**Table of bulk modulus, maximum zone-centre phonon frequency without LO shift, formation energy and shear modulus for crystals that contain nickel**

The 9 crystals that contain nickel in the table come with their bulk modulus, maximum zone-centre phonon frequency without LO shift, formation energy and shear modulus. These are SevenNet-0 results from SevenNet 0.13.0.

\begin{tabular}{lrrrrr}
\hline
crystal & structure & bulk modulus (GPa) & max. phonon at Γ, no LO shift (cm⁻¹) & formation energy (eV/atom) & shear modulus (GPa) \\
\hline
TiNiWMo & F-43m & 220 & 191.6 & -0.222 & 47.1 \\
MnFe2Ni9 & P-3m1 & 180 & 291.9 & -0.046 & 58.2 \\
Fe6Co2Ni3Pt & Pm & 173 & 263.1 & -0.065 & 52.3 \\
Fe2Ni & antifluorite & 123 & 241.6 & 0.484 & 21.2 \\
In5Ni4Cu & P4/m & 122 & 191.1 & -0.089 & 13.2 \\
Mg3Ni4Si3 & Pm & 107 & 398.6 & -0.389 & 38.1 \\
Ga4Ni3 & C2/m & 99 & 265.1 & -0.345 & 28.2 \\
Ni3Ag3Au2Sn4 & P2/m & 81 & 185.4 & -0.071 & 10.2 \\
Ni3Sn2Sb2 & C2/m & 73 & 190.5 & -0.243 & 13.4 \\
\hline
\end{tabular}

A higher shear modulus mostly goes with a higher maximum zone-centre phonon frequency without LO shift here. The tendency does not hold for TiNiWMo compared with Ga4Ni3. TiNiWMo has the higher shear modulus, 47.1 GPa against 28.2 GPa. Its maximum zone-centre phonon frequency without LO shift of 191.6 cm⁻¹ is still lower than the 265.1 cm⁻¹ of Ga4Ni3. The highest maximum zone-centre phonon frequency without LO shift in the table belongs to Mg3Ni4Si3, at 398.6 cm⁻¹. The lowest belongs to Ni3Ag3Au2Sn4, at 185.4 cm⁻¹. These results say nothing about whether each crystal can actually be made. Some are known only from calculations.